Sheets that contain tellurium and their mean nearest-neighbour distance and interlayer binding energy

Here we look at 9 sheets that contain tellurium. For each one, r2SCAN+D3(BJ) calculations in VASP gave the mean nearest-neighbour distance and interlayer binding energy shown in the table.

\begin{tabular}{lrrr}
\hline
crystal & form & mean nearest-neighbour distance (Å) & binding energy of the two layers (J/m²) \\
\hline
Bi2Te2Se & parallel, Te over Se & 3.0162 & 0.18 \\
ZnSnTe2 & parallel, Te over Zn & 2.7056 & 0.26 \\
HgPbTe2 & parallel, Te over a hollow & 2.8896 & 0.26 \\
SnTeS & parallel, Te over Sn & 2.7272 & 0.30 \\
HfTeSe & turned 180°, Se over Hf & 2.7360 & 0.31 \\
Bi2TeSe2 & parallel, Se over Te & 2.9400 & 0.32 \\
NbTeSe & turned 180°, Se over Nb & 2.6650 & 0.43 \\
MoTeS & parallel, Te over a hollow & 2.5198 & 0.45 \\
WTeS & parallel, S over W & 2.5227 & 0.45 \\
\hline
\end{tabular}

As a rule, the larger the mean nearest-neighbour distance, the lower the interlayer binding energy, though not without exceptions. One pair that goes against it is Bi2TeSe2 (mean nearest-neighbour distance 2.9400 Å, interlayer binding energy 0.32 J/m²) and ZnSnTe2 (mean nearest-neighbour distance 2.7056 Å, interlayer binding energy 0.26 J/m²). Bi2TeSe2 has the larger mean nearest-neighbour distance, yet its interlayer binding energy is higher. Bi2Te2Se has the largest mean nearest-neighbour distance, 3.0162 Å, and MoTeS the smallest, 2.5198 Å.